# Densities of states near the Fermi level calculated for crystals that contain silver

For 18 crystals that contain silver we calculated the densities of states near the Fermi level with PBEsol, using FLEUR MaX-R8.1. The results are collected in the table below. The column for mean atomic mass requires no calculation, since it is fixed by the formula of each crystal.

```
crystal             mean atomic mass (u)  DOS within 0.2 eV of the Fermi level (states/eV per atom)
AgS (zinc blende)                     70                                                      0.857
ZrAg (P4/nmm)                        100                                                      0.559
LaAl3Ag2 (P6/mmm)                     73                                                      0.301
Al2CoAg (P4/mmm)                      55                                                      0.346
Ni4AgAuSn2 (R3m)                      97                                                      0.582
InAg4 (P-6m2)                        109                                                      0.249
NiAg2Sn (Pmmn)                        98                                                      0.422
Ni3Ag3Mo2 (Pm)                        86                                                      0.829
La2CuAgSi2 (P-6m2)                    84                                                      0.639
CoCu4Ag3 (Pmm2)                       80                                                      0.716
Cu4AgPdSn2 (R3m)                      88                                                      0.281
ZnAl4Ag2Pd (Amm2)                     62                                                      0.239
CdAg2 (I4/mmm)                       109                                                      0.269
AgS (C2/c)                            70                                                      0.358
In2Ag2Sb (Cm)                        113                                                      0.367
Ag3Au (P6_3/mmc)                     130                                                      0.307
Ga3Ag2 (P-3m1)                        85                                                      0.369
AlCoCu4Ag2 (Pmm2)                     69                                                      0.709
```

The highest density of states near the Fermi level in the table is that of AgS (zinc blende) (0.857 states/eV per atom), and the lowest is that of ZnAl4Ag2Pd (0.239 states/eV per atom). The mean atomic mass gives no useful indication of the density of states near the Fermi level for the crystals listed here. A similar mean atomic mass does not imply a similar density of states near the Fermi level: AgS (C2/c) and AlCoCu4Ag2, at 70 u and 69 u, have densities of states near the Fermi level of 0.358 states/eV per atom and 0.709 states/eV per atom respectively.